## Crystals of space group Pnma that contain platinum: calculated lattice parameter b, density, lattice parameter c and formation energy

For 6 crystals of space group Pnma that contain platinum we calculated the lattice parameter b, density, lattice parameter c and formation energy with MACE-MPA-0, using MACE, and the results are collected in the table below.

| crystal | b (Å) | density (g/cm³) | c (Å) | formation energy (eV/atom) |
|---|---|---|---|---|
| ZrPtSi | 3.9267 | 10.488 | 7.638 | -1.1720 |
| HfPtSi | 3.9339 | 13.674 | 7.570 | -1.1111 |
| TiPtSi | 3.8498 | 9.976 | 7.392 | -1.0203 |
| PtGe | 3.7923 | 13.251 | 6.199 | -0.4877 |
| PtSi | 3.5964 | 12.208 | 6.076 | -0.6915 |
| YPt | 4.4879 | 10.501 | 5.629 | -1.2609 |

The lattice parameter c does not follow the formation energy in any evident way here. Going down the group in the series TiPtSi 7.392 Å, ZrPtSi 7.638 Å, HfPtSi 7.570 Å, the lattice parameter c does not change in one direction throughout.